I calculated the distance to the site's neighbours and change in volume per atom of 11 point defects in crystals that contain germanium with PBE. The program used was the unnamed code. The results are collected in the table.

```
crystal      crystal structure                                                              defect  mean distance to neighbours (Å)  change in volume (%)
WMoSi2Ge2                 Amm2                                                            16.7% Hf                           2.7284                 1.403
SiGe3                     R-3m  Bi-doped, +1% biaxial strain in the (0001) plane, cell of 32 atoms                           2.7206                 1.427
La3ScGe3                 P-6m2                                          Zr-doped, cell of 28 atoms                           2.7012                −0.197
Ge                     diamond                                                            6.25% As                           2.5666                 1.865
NiGe                      Pnma                                          As-doped, cell of 32 atoms                           2.4254                 0.197
Si2GeSnC2                 P3m1                                                            16.7% Bi                           2.4050                 1.538
Si3Ge2Sn2C3                R3m                                          As-doped, cell of 40 atoms                           2.1166                −0.757
Si10GeC                     Cm                                           B-doped, cell of 36 atoms                           2.0865                −2.687
Si8GeC7                     Pm                                                             6.25% P                           1.8947                −0.282
Si5GeN8                     Pm                                           O-doped, cell of 28 atoms                           1.8676                 1.952
Si3Ge3N8                    Pm                                                            8.33% Al                           1.8395                 0.126
```

There is no obvious pattern linking the change in volume per atom to the distance to the site's neighbours in these data. I split the table into two groups. The 8 crystals that contain silicon have a mean distance to the site's neighbours of 2.2074 Å. For the rest, the mean is 2.5644 Å.